The table below lists the gap between filled and empty levels and maximum atomic spin moment of 16 point defects in crystals that contain sulfur, all calculated with PBEsol in the unnamed code.

```
crystal    crystal structure                                                                             defect  gap between filled and empty levels (eV)  max. spin moment of an atom (μB)
CrAgS2                   R3m  S vacancy (6-fold site), −2% biaxial strain in the (0001) plane, cell of 27 atoms                                      0.28                              2.62
CrCuS2                   R3m                                                       Cu vacancy, cell of 27 atoms                                      0.00                              2.56
ZnS                   P6_3mc                                                         Co-doped, cell of 32 atoms                                      0.65                              2.17
SnS2                   Fd-3m                                                                             25% Fe                                      0.00                              1.65
PbS                rock salt                                                 S-on-Pb antisite, cell of 32 atoms                                      0.00                              0.39
MgS                   P6_3mc                                         Mg vacancy (site 3 of 4), cell of 63 atoms                                      0.33                              0.38
FeS2                    Pnnm                                                       Fe vacancy, cell of 47 atoms                                      0.00                              0.36
Ga2S3                   P6_1                                                         Cd-doped, cell of 30 atoms                                      0.36                              0.34
BaTiS4                  C2/c                                                         Nb-doped, cell of 48 atoms                                      0.18                              0.33
Mg2SeS                 P-4m2                                                         As-doped, cell of 32 atoms                                      0.00                              0.31
In2S3                   R-3c                                                         Sb-doped, cell of 40 atoms                                      0.00                              0.28
CdSO4                 Pmn2_1                                                       Cd vacancy, cell of 23 atoms                                      0.00                              0.24
Ga2SeS2               I4_1md                                                         Sn-doped, cell of 30 atoms                                      0.15                              0.21
CdSbS2Br                C2/m                                                                           16.7% Si                                      0.09                              0.20
Cs4Au6S5                P31m                                                       Au vacancy, cell of 29 atoms                                      0.06                              0.16
Zn2AlCuS4              I-42m                                                         Ge-doped, cell of 40 atoms                                      0.00                              0.15
```

We see no clear connection between the gap between filled and empty levels and the maximum atomic spin moment in these crystals. Of all the entries, the S vacancy in CrAgS2 has the largest maximum atomic spin moment, at 2.62 μB, and Ge-doped Zn2AlCuS4 has the smallest, at 0.15 μB.